## Formation energy, density and volume per atom of crystals of three elements

For 8 crystals of three elements, we calculated the formation energy, density and volume per atom with BEEF-vdW, using VASP 6.6.1. The results are collected in the following table. The column with the mean atomic mass needs no calculation, since the formula alone determines it.

| crystal | formation energy (eV/atom) | density (g/cm³) | mean atomic mass (u) | volume per atom (Å³) |
|---|---|---|---|---|
| Sr3InO (Pm-3m) | -1.337 | 4.48 | 79 | 29.2 |
| Zn2TeSe (I-42d) | -0.588 | 5.18 | 84 | 27.0 |
| Y2Sc2O (P4/mmm) | -1.161 | 4.30 | 57 | 21.9 |
| YCuO2 (P6_3/mmc) | -2.487 | 4.82 | 46 | 15.9 |
| VIr2W (Imma) | -0.320 | 17.47 | 155 | 14.7 |
| TiNbSi4 (F222) | -0.535 | 4.88 | 42 | 14.4 |
| NiPtSi2 (Pmn2_1) | -0.508 | 9.22 | 77 | 14.0 |
| TaNbN2 (Amm2) | -1.032 | 11.62 | 75 | 10.8 |

In most cases, the crystal with the higher density also has the higher formation energy. An exception: YCuO2 has a density of 4.82 g/cm³ and Y2Sc2O one of 4.30 g/cm³, so the density of YCuO2 is higher. Even so, the formation energy of YCuO2 (-2.487 eV/atom) is lower than that of Y2Sc2O (-1.161 eV/atom). Looking at the formation energy column, the values range from -2.487 eV/atom for YCuO2 up to -0.320 eV/atom for VIr2W.